## Elemental crystals: longitudinal speed of sound and Young's modulus

The table below lists the longitudinal speed of sound and Young's modulus of 14 elemental crystals, calculated at the PET-OMat-S level with UPET 0.3.1.

```
crystal,structure,longitudinal speed of sound (km/s),Young's modulus (GPa)
Rb,hcp,1.82,4.23
Sn,diamond,3.27,44.93
Sb,Pm-3m,3.35,67.32
Ge,Ia-3,4.21,83.25
Zr,P6/mmm,4.84,112.21
Sc,hcp,5.24,63.41
Co,hcp,5.51,231.76
Ni,Fd-3m,5.77,204.55
Ni,fcc,6.04,242.86
Ni,I4/mmm,6.05,243.45
Tc,fcc,6.11,323.79
Si,R-3,7.68,133.77
Si,Ia-3,7.71,126.71
C,P6_3/mmc,17.93,1106.60
```

A higher Young's modulus tends to go with a higher longitudinal speed of sound, although not in every case. Ni (fcc) and Si (Ia-3) are an exception: the Young's modulus of Ni (fcc) is higher (242.86 GPa against 126.71 GPa), but its longitudinal speed of sound of 6.04 km/s is lower than that of Si (Ia-3) (7.71 km/s).